This table covers 6 crystals of three elements. Its columns show the maximum zone-centre phonon frequency without LO shift, minimum optical phonon frequency, isotopically pure lattice thermal conductivity at 300 K and mean nearest-neighbour distance. Each value is the result of a calculation with r2SCAN, done in the unnamed plane-wave code.

```
crystal,structure,"max. phonon at Γ, no LO shift (cm⁻¹)",min. optical phonon at Γ (cm⁻¹),"lattice thermal conductivity at 300 K, single isotopes (W/(m K))",mean nearest-neighbour distance (Å)
Cd3HgSe4,P3m1,192.33,21,2,2.659
Zn2CdSe3,P3m1,238.84,26,6,2.484
KTaO3,Cmmm,818.05,41,7,2.133
GaB2Sb3,P3m1,580.10,54,47,2.335
KZnF3,cubic perovskite,425.75,132,3,2.191
TiSi3O8,Cmmm,924.04,156,26,1.788
```

Sort the crystals by mean nearest-neighbour distance, and the maximum zone-centre phonon frequency without LO shift mostly falls as you go. The tendency does not hold for GaB2Sb3 and KZnF3. With 2.335 Å against 2.191 Å, GaB2Sb3 has the larger mean nearest-neighbour distance, but with 580.10 cm⁻¹ against 425.75 cm⁻¹, its maximum zone-centre phonon frequency without LO shift is higher. At the top for mean nearest-neighbour distance stands Cd3HgSe4, with 2.659 Å. At the bottom stands TiSi3O8, with 1.788 Å.